**Formation energy and lattice parameter a of crystals of the Cu3Au type**

This memo reports formation energy and lattice parameter a for 15 crystals of the Cu3Au type. All values come from r2SCAN calculations in the unnamed plane-wave code.

```
crystal,formation energy (eV/atom),a (Å)
YGa3,-0.548,4.246
La3Pb,-0.496,5.081
La3In,-0.388,5.074
VPt3,-0.525,3.898
Co3Pt,-0.108,3.653
NdGa3,-0.506,4.329
Ga3Rh,-0.136,3.888
PdRu3,0.254,3.808
In3Rh,-0.003,4.291
CuW3,0.324,3.898
Li3Cu,0.077,3.925
Ac3La,0.015,5.599
Al3Rh,-0.547,3.845
Nd3Tl,-0.349,4.975
RuW3,0.303,3.953
```

We see no clear trend linking the lattice parameter a to the formation energy in these data.